**Films with (11-20) faces: electron affinity and minimum direct gap**

For 16 films with (11-20) faces, electron affinity and minimum direct gap were calculated with r2SCAN, using the unnamed code. The results are collected below.

```
crystal,crystal structure,film,electron affinity (eV),minimum direct gap (eV)
Li2NbBiO6(11-20),R-3,7.8 Å,5.8,1.56
Ga2CO(11-20),R3m,6.6 Å,5.0,0.38
Hg2SeS(11-20),P3m1,10.6 Å,4.9,0.81
GaAgBrN(11-20),R3m,5.0 Å,4.7,0.98
GaInAs2(11-20),R3m,6.2 Å,4.6,0.95
In5P3N2(11-20),R3m,5.8 Å,4.5,0.84
Li2TaNbO6(11-20),R-3,7.7 Å,4.0,3.24
GaInSb2(11-20),R3m,9.1 Å,3.9,1.15
HfCdO3(11-20),R3c,11.0 Å,3.8,2.79
GaCuO2(11-20),R-3m,8.9 Å,3.7,0.98
MgCdSe2(11-20),R3m,6.5 Å,3.6,2.49
Al2CS(11-20),R3m,10.4 Å,3.6,1.29
Zn2Cd2SeS3(11-20),R3m,4.0 Å,3.5,2.67
Al2O3(11-20),R-3c,7.2 Å,3.2,3.99
MgZnO2(11-20),P3m1,8.2 Å,3.2,2.64
Si3Sn(11-20),P3m1,"4.0 Å, H-capped",2.7,3.32
```

In general, the electron affinity decreases as the minimum direct gap increases, though not in every case. The trend does not always hold. Li2NbBiO6(11-20) has a larger minimum direct gap than In5P3N2(11-20) (1.56 eV against 0.84 eV), yet its electron affinity is larger: 5.8 eV compared with 4.5 eV. No crystal in the table exceeds the electron affinity of Li2NbBiO6(11-20), 5.8 eV, and none falls below that of Si3Sn(11-20), 2.7 eV.